Each row of the table is one of 8 films with (11-20) faces, and the columns give its surface energy and band gap. The numbers were calculated in GPAW with PBEsol.

| crystal | crystal structure | film | surface energy (J/m²) | band gap (eV) |
|---|---|---|---|---|
| Lu(11-20) | hcp | 6.9 Å | 1.24 | 0.000 |
| HfTa(11-20) | R-3m | 6.1 Å | 2.05 | 0.000 |
| Na3I2Br(11-20) | P-6m2 | 8.6 Å | 0.19 | 3.622 |
| AlIn3P4(11-20) | P3m1 | 10.2 Å | 0.65 | 1.466 |
| Mg2BrCl3(11-20) | P-6m2 | 4.3 Å | 0.07 | 3.662 |
| In2BAs3(11-20) | P3m1 | 4.0 Å | 0.25 | 1.421 |
| NaAuSe(11-20) | P6_3/mmc | 8.8 Å | 0.18 | 1.982 |
| HfC(11-20) | P6_3mc | 9.4 Å | 2.14 | 0.000 |

The highest surface energy here is that of HfC(11-20), 2.14 J/m², and the lowest is that of Mg2BrCl3(11-20), 0.07 J/m². The surface energy and the band gap mostly move in opposite directions: a higher surface energy usually comes with a smaller band gap. Na3I2Br(11-20) and NaAuSe(11-20) go against this tendency. Na3I2Br(11-20) has the higher surface energy of the two (0.19 J/m² against 0.18 J/m²), yet its band gap (3.622 eV) is larger than that of NaAuSe(11-20) (1.982 eV).